# On the maximum atomic spin moment and work function of sheets that contain chlorine

The table below lists the maximum atomic spin moment and work function of 10 sheets that contain chlorine, as they were calculated with rev-vdW-DF2 in VASP 6.6.1.

```
crystal,form,max. spin moment of an atom (μB),work function (eV)
CuCl2,5 layers,0.461,6.728
TiCl3,2 layers,0.834,5.366
VCl3,single layer,1.843,5.969
VCrCl6,single layer,2.868,6.060
FeCl2,"parallel, Cl over Cl",3.498,5.687
CdFeCl4,2 layers,3.507,5.731
FeNiCl4,single layer,3.544,5.863
TiFeCl6,single layer,3.558,5.971
FeRuCl6,single layer,3.677,6.386
MnFeCl4,single layer,4.411,5.769
```

Between the maximum atomic spin moment and the work function, no clear relation could be made out for these crystals.